Point defects in crystals that contain aluminium, density of states near the Fermi level and maximum shift of a host atom

For 16 point defects in crystals that contain aluminium I calculated the density of states near the Fermi level and maximum shift of a host atom with PBEsol, running the calculations in the unnamed code. The table lists the results.

| crystal | crystal structure | defect | DOS within 0.4 eV of the Fermi level (states/eV per atom) | max. shift of a host atom (Å) |
|---|---|---|---|---|
| La6MgAl | P4/mmm | La vacancy (next to 2 Al, 8 La and 2 Mg), cell of 31 atoms | 1.32 | 0.315 |
| Al6CoNiCu2 | P3m1 | Al vacancy (next to 6 Al, 4 Cu and 1 Ni), cell of 29 atoms | 0.33 | 0.118 |
| AlW2N | P6_3/mmc | W-on-Al antisite, cell of 32 atoms | 0.61 | 0.057 |
| Ti3Al8W | Amm2 | W-on-Ti antisite (site 1 of 3), cell of 36 atoms | 0.53 | 0.022 |
| Th3Al2 | P4/mbm | Th vacancy (6-fold site), cell of 29 atoms | 1.14 | 0.436 |
| Nb2AlC | P6_3/mmc | Nb vacancy, cell of 31 atoms | 0.39 | 0.078 |
| TaNbAl6 | Cmmm | Nb-on-Ta antisite, −0.75% biaxial strain in the (010) plane, cell of 32 atoms | 0.16 | 0.004 |
| ThAl2Au2 | P4/nmm | Au-on-Th antisite, cell of 30 atoms | 0.44 | 0.126 |
| AlCd2AgTe4 | Pmm2 | Al interstitial, cell of 33 atoms | 0.12 | 0.578 |
| Al3In | I4/mmm | Al vacancy (site 1 of 2), cell of 35 atoms | 0.44 | 0.223 |
| LaAl2Ge2 | P-3m1 | Ge interstitial, −1.5% biaxial strain in the (0001) plane, cell of 46 atoms | 0.38 | 0.219 |
| AlCu3 | P2_1/m | Cu vacancy (next to 5 Al and 7 Cu), cell of 31 atoms | 0.29 | 0.174 |
| Al | fcc | Al interstitial, cell of 37 atoms | 0.42 | 1.153 |
| Al10WMo | P312 | Al vacancy (site 4 of 5), cell of 35 atoms | 0.29 | 0.128 |
| Al2NiRu | Heusler | Ru vacancy, cell of 31 atoms | 0.34 | 0.068 |
| TaAlCu | Amm2 | Al vacancy (next to 2 Al, 4 Cu and 6 Ta), cell of 35 atoms | 0.69 | 0.167 |

Across this table, the density of states near the Fermi level shows no clear dependence on the maximum shift of a host atom. The density of states near the Fermi level ranges from 0.12 states/eV per atom for the Al interstitial in AlCd2AgTe4 up to 1.32 states/eV per atom for the La vacancy in La6MgAl.